**Results for crystals of space group Fm-3m: net spin moment per atom and density**

The following table contains calculated net spin moment per atom and density for 12 crystals of space group Fm-3m. The calculations were done with r2SCAN in VASP. I should add that these results say nothing about whether each crystal can actually be made. Some have not been made and exist only on paper.

```
crystal     net moment per atom (μB)  density (g/cm³)
FeRu7                           0.25           11.782
La2TiCoO6                       0.30            6.668
TaFePb2O6                       0.50            9.679
Rb2CoF6                         0.56            3.784
K2CoF6                          0.56            3.122
K6MnCl8                         0.33            2.002
CoPt7                           0.58           19.808
Na2CoF6                         0.56            3.292
Ba2MnTeO6                       0.50            6.618
CoCu3                           0.48            8.895
La2MnAlSe6                      0.40            5.800
Cs2CoF6                         0.56            4.123
```

Within this set, the density and the net spin moment per atom vary without any evident connection.